**Computed density of states near the Fermi level, formation energy and density of crystals of space group P4/mmm**

For 11 crystals of space group P4/mmm, the table gives the density of states near the Fermi level, formation energy and density calculated with PBE in CP2K 2026.2. No calculation is involved in the mean atomic mass, which is taken from the formula.

```
crystal    mean atomic mass (u)  DOS within 0.2 eV of the Fermi level (states/eV per atom)  formation energy (eV/atom)  density (g/cm³)
Sr2TiNbO6                    41                                                       0.20                     −3.0050            5.273
CaRhSO2                      41                                                       1.03                     −1.0751            4.485
BaCaNb2O6                    46                                                       0.26                     −2.7744            5.568
Ca2CuBiO4                    52                                                       0.19                     −1.5309            5.749
ZrMoCN                       53                                                       0.48                     −0.7645            7.824
LuTiN2                       63                                                       0.33                     −1.6778            9.044
TiWN2                        65                                                       0.52                     −0.8691           10.964
CsGaRe2O6                    67                                                       0.58                     −1.2627            8.136
HfTiPC                       67                                                       0.38                     −0.7264            7.772
TiWGe4                       87                                                       0.37                     −0.0789            9.083
AgIr3                       171                                                       0.78                      0.2209           18.656
```

The table shows a tendency for a higher density to go along with a higher mean atomic mass. Compared with HfTiPC, LuTiN2 has the higher density (9.044 g/cm³ against 7.772 g/cm³), yet its mean atomic mass, at 63 u against 67 u, is lower.

HfTiPC has heavier atoms than LuTiN2, yet it is less dense. The reason is the volume per atom, 14.4 Å³ for HfTiPC against 11.5 Å³ for LuTiN2, since density equals mean atomic mass over volume per atom. A mean density of 5.842 g/cm³ is found for the 5 crystals that contain oxygen, against 10.557 g/cm³ for the others. The highest density in the table belongs to AgIr3 (18.656 g/cm³), the lowest to CaRhSO2 (4.485 g/cm³).